Results for crystals of space group C2/m that contain palladium: formation energy and density of states near the Fermi level

Calculations were carried out with VASP 6.6.1 at the PBEsol level for 9 crystals of space group C2/m that contain palladium. The formation energy and density of states near the Fermi level obtained are listed below. Unlike the other quantities, the mean atomic mass follows from the composition alone and was not obtained from the calculations.

\begin{tabular}{lrrr}
\hline
crystal & formation energy (eV/atom) & DOS within 0.2 eV of the Fermi level (states/eV per atom) & mean atomic mass (u) \\
\hline
Au4Pd & -0.06 & 0.33 & 178.86 \\
SrLaPd4As4 & -0.87 & 0.38 & 95.19 \\
CaLaPd4As4 & -0.85 & 0.38 & 90.44 \\
BaLaPd4As4 & -0.86 & 0.39 & 100.16 \\
NaLiPd6 & -0.06 & 1.16 & 83.56 \\
FeNi4Pd2 & 0.02 & 1.23 & 71.92 \\
NiPd & 0.04 & 1.54 & 82.56 \\
Ni5Pd2 & 0.04 & 1.64 & 72.33 \\
Pd2Pt3 & -0.03 & 1.80 & 159.62 \\
\hline
\end{tabular}

- The series CaLaPd4As4 -0.85 eV/atom, SrLaPd4As4 -0.87 eV/atom, BaLaPd4As4 -0.86 eV/atom, where one element is successively replaced by the one below it in the same group, shows no steady trend in the formation energy.
- Crystals with a higher formation energy tend to have a higher density of states near the Fermi level as well.
- Not every pair fits. For Au4Pd the formation energy is -0.06 eV/atom and the density of states near the Fermi level is 0.33 states/eV per atom. For BaLaPd4As4 they are -0.86 eV/atom and 0.39 states/eV per atom. The density of states near the Fermi level of Au4Pd is lower, although its formation energy is higher.
- The 3 crystals that contain lanthanum have a mean formation energy of -0.86 eV/atom, while the mean for the others is -0.01 eV/atom.